**Calculated defect formation energy and gap between filled and empty levels of point defects in crystals that contain zinc**

Calculations with PBE in Quantum ESPRESSO give the defect formation energy and gap between filled and empty levels of the 10 point defects in crystals that contain zinc listed here.

| crystal | crystal structure | defect | defect formation energy (eV) | gap between filled and empty levels (eV) |
|---|---|---|---|---|
| Mg5Zn3O8 | C2/m | Mg-on-Zn antisite (site 1 of 2), cell of 32 atoms | −2.9 | 2.554 |
| Mg3Zn2O5 | C2/m | O vacancy (next to 3 Mg and 3 Zn), cell of 29 atoms | 4.8 | 2.356 |
| Zn2SeS | P-4m2 | S vacancy, −1% biaxial strain in the (001) plane, cell of 31 atoms | 3.5 | 1.869 |
| MgZnF4 | Cmmm | H interstitial, −2% biaxial strain in the (001) plane, cell of 25 atoms | 3.0 | 1.680 |
| ZnCdSeS | P3m1 | S-on-Se antisite, +1% biaxial strain in the (0001) plane, cell of 36 atoms | 0.0 | 1.075 |
| Zn4SO3 | P-43m | O vacancy, cell of 31 atoms | 3.7 | 0.892 |
| Zn3Sn2PbP6 | P-4m2 | P vacancy (site 3 of 3), cell of 23 atoms | 0.6 | 0.000 |
| ZnSiN2 | R3m | N interstitial, cell of 29 atoms | 2.6 | 0.000 |
| ZnHgS2 | P3m1 | Hg vacancy (site 3 of 3), cell of 35 atoms | 2.2 | 0.000 |
| MgZn4O5 | R3m | Zn interstitial, cell of 31 atoms | 3.5 | 0.000 |

There is no obvious connection here between the gap between filled and empty levels and the defect formation energy. Of the crystals listed, 4 contain magnesium. Their mean gap between filled and empty levels is 1.647 eV, while that of the others is 0.639 eV. The energies assume neutral defects and take the pure elements as the source and sink of the exchanged atoms.